## Results for crystals of space group P4/mmm: elastic constant C12, minimum optical phonon frequency and mean nearest-neighbour distance

Using SevenNet 0.13.0 and SevenNet-l3i5, we obtained the elastic constant C12, minimum optical phonon frequency and mean nearest-neighbour distance of 16 crystals of space group P4/mmm, listed in the table that follows.

```
crystal,C12 (GPa),min. optical phonon at Γ (cm⁻¹),mean nearest-neighbour distance (Å)
Ti2MnRu,141.73,136.51,2.64
Ti2MnFe,169.43,186.39,2.57
Mn2Ni5Pt,94.06,105.08,2.53
Co2NiRu3,214.01,114.75,2.50
MnCoNi6,146.10,144.49,2.49
Al4NiCu,61.31,62.73,2.47
Ba3TaPb2O9,89.04,-224.37,2.28
BaHf2PbO6,88.05,-79.83,2.26
ZrVC2,165.44,-152.05,2.23
Sr2NbSbO6,47.67,-86.40,2.23
ZrCrN2,190.63,-182.00,2.20
ZnCdCu2O4,140.85,94.96,2.19
HfVN2,249.78,108.37,2.19
HfV3N4,388.64,-201.82,2.06
ReW3O12,42.25,-43.08,1.92
CrW3O12,-11.58,-457.34,1.91
```

Crystals with a larger mean nearest-neighbour distance tend to have a higher minimum optical phonon frequency as well, though not necessarily without exceptions. Compare Ba3TaPb2O9 and ReW3O12. Ba3TaPb2O9 has the larger mean nearest-neighbour distance, 2.28 Å against 1.92 Å, yet the minimum optical phonon frequency of Ba3TaPb2O9, at -224.37 cm⁻¹, is lower than the -43.08 cm⁻¹ of ReW3O12. At the top end of the mean nearest-neighbour distance values sits Ti2MnRu with 2.64 Å. At the bottom end is CrW3O12 with 1.91 Å.

Negative entries in the phonon table denote imaginary frequencies, which indicate that the structure is not stable in this form.